## Mean nearest-neighbour distance, transverse speed of sound, elastic constant C12 and Poisson's ratio of crystals of space group F-43m that contain gold

Here we list mean nearest-neighbour distance, transverse speed of sound, elastic constant C12 and Poisson's ratio for 9 crystals of space group F-43m that contain gold. The calculations used PET-OMat-S and were run in UPET 0.3.1.

```
crystal,mean nearest-neighbour distance (Å),transverse speed of sound (km/s),C12 (GPa),Poisson's ratio
GaCo4AuS8,2.2749,3.1,76.69,0.288
LuScGaAu,3.0025,1.7,71.79,0.350
YMgInAu,3.0744,1.5,58.50,0.372
ErScGaAu,3.0226,1.5,69.88,0.382
YMgAuPb,3.1324,1.4,54.60,0.383
LaMgAlAu,3.1096,1.4,50.97,0.395
YMgAuSn,3.0993,1.4,58.45,0.398
YScGaAu,3.0409,1.4,67.27,0.415
CdAu5,2.9143,1.1,101.90,0.424
```

The highest elastic constant C12 belongs to CdAu5 (101.90 GPa). The lowest elastic constant C12 belongs to LaMgAlAu (50.97 GPa). In most cases, the elastic constant C12 is lower where the mean nearest-neighbour distance is larger. This is a tendency, not a rule. YMgAuPb is an exception. Its mean nearest-neighbour distance is larger than that of LaMgAlAu (3.1324 Å against 3.1096 Å). Yet its elastic constant C12 is higher: 54.60 GPa against 50.97 GPa. The 4 crystals that contain magnesium have a mean elastic constant C12 of 55.63 GPa. The others have a mean of 77.51 GPa.